# Calculated volume per atom and density of crystals that contain selenium

Using SevenNet 0.13.0, I obtained the volume per atom and density of 9 crystals that contain selenium at the SevenNet-l3i5 level. These calculated values are listed in the table. The mean atomic mass follows from the formula and does not depend on the calculations.

```
crystal           mean atomic mass (u)  volume per atom (Å³)  density (g/cm³)
PbSe (CsCl type)                   143                 26.88             8.84
ZrHf2SnSe8 (R3m)                   100                 24.64             6.73
Cd5Se4S (Immm)                      91                 23.18             6.52
KAg3Se2 (C2/m)                      87                 25.05             5.75
InCuSe2 (P-4m2)                     84                 25.44             5.49
GaMo4Se8 (F-43m)                    83                 21.03             6.59
ZnSe (NiAs type)                    72                 19.39             6.18
MgZn7Se8 (Pm)                       70                 24.14             4.79
Ag2SeO4 (Fddd)                      51                 15.64             5.44
```

The calculated volume per atom is smallest for Ag2SeO4, with 15.64 Å³, and largest for PbSe, with 26.88 Å³. Crystals with a higher mean atomic mass tend to have a larger volume per atom as well, although the trend is not strict. This does not hold for ZrHf2SnSe8 and InCuSe2. Although ZrHf2SnSe8 has the higher mean atomic mass (100 u against 84 u), its volume per atom (24.64 Å³) is smaller than that of InCuSe2 (25.44 Å³).